A table of maximum shift of a host atom and outward shift of the neighbours for chromium vacancies

For each of 10 chromium vacancies, the table shows the maximum shift of a host atom and outward shift of the neighbours. These are calculated values (PBEsol, GPAW).

| crystal | crystal structure | defect | max. shift of a host atom (Å) | mean outward shift of neighbours (Å) |
|---|---|---|---|---|
| NaCrS2 | R-3m | Cr vacancy, cell of 27 atoms | 0.214 | 0.200 |
| CrGeTe3 | – | Cr vacancy, sheet, cell of 29 atoms | 0.153 | 0.144 |
| CrSiTe3 | – | Cr vacancy, sheet, cell of 29 atoms | 0.148 | 0.140 |
| CrMoC2 | P6_3/mmc | Cr vacancy, cell of 31 atoms | 0.104 | 0.099 |
| LiCrS2 | C2/m | Cr vacancy, cell of 31 atoms | 0.194 | 0.026 |
| TiCrC2 | R-3m | Cr vacancy, cell of 27 atoms | 0.064 | 0.016 |
| Cr2S3 | R-3 | Cr vacancy (site 3 of 3), cell of 29 atoms | 0.107 | -0.015 |
| Cr2MoSi6 | C222 | Cr vacancy, cell of 35 atoms | 0.079 | -0.036 |
| CrB2 | P6/mmm | Cr vacancy, cell of 23 atoms | 0.040 | -0.036 |
| NbCr2 | cubic Laves | Cr vacancy, cell of 23 atoms | 0.076 | -0.075 |

The outward shift of the neighbours is largest for the Cr vacancy in NaCrS2 (0.200 Å) and smallest for the Cr vacancy in NbCr2 (-0.075 Å). On the whole, the maximum shift of a host atom and the outward shift of the neighbours rise together, though not in every case.

The Cr vacancy in LiCrS2 and the Cr vacancy in CrSiTe3 go against this. The Cr vacancy in LiCrS2 has the larger maximum shift of a host atom (0.194 Å against 0.148 Å), yet its outward shift of the neighbours is smaller (0.026 Å against 0.140 Å). The Cr vacancy in Cr2MoSi6 and the Cr vacancy in TiCrC2 break the pattern too. With 0.079 Å, the Cr vacancy in Cr2MoSi6 has the larger maximum shift of a host atom of the two, while the Cr vacancy in TiCrC2 has 0.064 Å. Even so, the Cr vacancy in Cr2MoSi6 has the smaller outward shift of the neighbours: -0.036 Å, compared with 0.016 Å for the Cr vacancy in TiCrC2.